**Crystals that contain strontium: calculated formation energy and minimum optical phonon frequency**

Consider the 9 crystals that contain strontium in the table below, whose formation energy and minimum optical phonon frequency have been obtained from SevenNet-0+D3(BJ) calculations run in SevenNet.

| crystal | structure | formation energy (eV/atom) | min. optical phonon at Γ (cm⁻¹) |
|---|---|---|---|
| Sr2CdTeO6 | C2/m | -2.086 | 76.3 |
| BaSrHf2O6 | P4/mmm | -3.504 | 43.6 |
| BaSrZr2O6 | Amm2 | -3.330 | -29.4 |
| SrPbF4 | P4/nmm | -3.044 | -80.5 |
| SrHf2PbO6 | Imm2 | -3.103 | 41.1 |
| Sr3Ca2O5 | C2/m | -2.968 | 108.8 |
| SrMgHfPbO6 | Pmm2 | -2.368 | -103.3 |
| SrZr2Nb2Pb2O12 | R-3m | -2.607 | -146.9 |
| Sr2TiPbO6 | I4/m | -2.525 | -65.4 |

The minimum optical phonon frequency does not follow the formation energy in any obvious way here.

In the table of phonon frequencies, a negative entry should not be read as a frequency below zero. It is the usual way of writing an imaginary frequency, and an imaginary frequency tells us that the structure is not stable in this form.